We calculated the density and volume per atom of 13 crystals of space group P4mm with PBE, using VASP. The results are collected in the table. The mean atomic mass column needs no calculation, since it follows from the formula alone.

```
crystal	density (g/cm³)	mean atomic mass (u)	volume per atom (Å³)
BeS	1.9	20.54	17.51
ScB2P3	3.5	26.58	12.71
ZrSi3N3	2.9	31.07	17.98
ZnBe4Te	4.5	38.17	14.00
Al2BAs2	4.1	42.92	17.53
Nb2SiO3	5.9	43.65	12.35
Ga2SiS	4.4	49.90	18.68
K3RuW	2.8	80.44	47.38
Ga2SnSe3	5.0	82.51	27.22
LaNbO	7.9	82.61	17.40
SrTe	5.2	107.61	34.16
PtMoTe3	8.1	134.77	27.76
Bi3Te2S	5.8	152.37	43.66
```

The largest volume per atom in the table belongs to K3RuW, at 47.38 Å³. The smallest belongs to Nb2SiO3, at 12.35 Å³. On the whole, a higher mean atomic mass goes together with a larger volume per atom in this table. Compare Nb2SiO3 with BeS. The mean atomic mass of Nb2SiO3 is higher (43.65 u against 20.54 u), while its volume per atom is smaller (12.35 Å³ against 17.51 Å³), contrary to the tendency. Another such case is LaNbO compared with ZrSi3N3. The mean atomic mass of LaNbO, 82.61 u, is higher than the 31.07 u found for ZrSi3N3, yet the volume per atom of LaNbO (17.40 Å³) is smaller than that of ZrSi3N3 (17.98 Å³).